The effective hole mass and minimum direct gap of crystals that contain titanium

The table lists the calculated effective hole mass and minimum direct gap of 13 crystals that contain titanium, obtained at the LDA level with GPAW 26.7.0. The column of mean atomic masses derived from the formulas, not from the calculations.

```
crystal        structure  mean atomic mass (u)  hole mass (mₑ)  minimum direct gap (eV)
ZrTiO4             I-4m2                 33.85            2.54                      2.6
HfTiO4             I-4m2                 48.39            2.36                      2.5
ZrTiO4              Cmmm                 33.85            1.93                      2.3
Mg2TiGeO6             R3                 26.51            1.56                      3.4
TiGeSn2O8           Cmm2                 40.49            1.47                      2.1
Sr3HfTi2O9         P-3m1                 45.41            1.15                      2.5
Sr3Ti2PbO9         P-3m1                 47.32            1.11                      2.8
KScTi2O6           Fm-3m                 27.58            0.98                      1.2
TiPtGe      half-Heusler                105.19            0.66                      1.8
TiSO               P2_13                 31.98            0.63                      1.6
TiSi3C4             P3m1                 22.52            0.59                      1.1
TiO2            fluorite                 26.62            0.58                      1.8
TiZnN2              P3m1                 35.32            0.41                      1.4
```

Broadly, the crystals with the larger effective hole masses were also those with the larger minimum direct gaps. Not every pair followed this tendency. ZrTiO4 (Cmmm) had the larger effective hole mass (1.93 mₑ against 1.11 mₑ for Sr3Ti2PbO9), yet its minimum direct gap was smaller: 2.3 eV against 2.8 eV. The largest minimum direct gap belonged to Mg2TiGeO6 (3.4 eV), the smallest to TiSi3C4 (1.1 eV). The mean minimum direct gap was 2.3 eV for the 10 crystals that contain oxygen and 1.4 eV for the remainder.